Results for films with (11-20) faces: mean nearest-neighbour distance and work function

Listed below are 11 films with (11-20) faces together with their mean nearest-neighbour distance and work function. These quantities were computed with PBEsol, and the calculations were run in CP2K.

| crystal | crystal structure | film | mean nearest-neighbour distance (Å) | work function (eV) |
|---|---|---|---|---|
| KPtS6I(11-20) | P312 | 9.2 Å | 2.37 | 4.976 |
| MoP(11-20) | WC type | 4.8 Å | 2.40 | 4.884 |
| NiAs(11-20) | – | 7 Å, Ni at the surface | 2.35 | 4.799 |
| Si2GeC(11-20) | R3m | 6.8 Å | 2.01 | 4.335 |
| MnNiAs2(11-20) | – | 7 Å, Mn at the surface | 2.43 | 4.281 |
| CaSi2(11-20) | – | 10 Å, Ca at the surface | 2.63 | 4.048 |
| Ca3La2Si10(11-20) | – | 10 Å, La at the surface | 2.62 | 3.927 |
| LaYAl4Ge4(11-20) | – | 8 Å, Y at the surface | 2.65 | 3.900 |
| LaAl2Ge2(11-20) | – | 8 Å, La at the surface | 2.66 | 3.672 |
| YScC(11-20) | – | 7 Å, Sc at the surface | 2.19 | 2.718 |
| LaYC(11-20) | – | 7 Å, La at the surface | 2.35 | 2.280 |

The mean nearest-neighbour distance does not follow the work function in any recognizable way across the crystals listed. The values of the mean nearest-neighbour distance span the interval between 2.01 Å, found for Si2GeC(11-20), and 2.66 Å, found for LaAl2Ge2(11-20).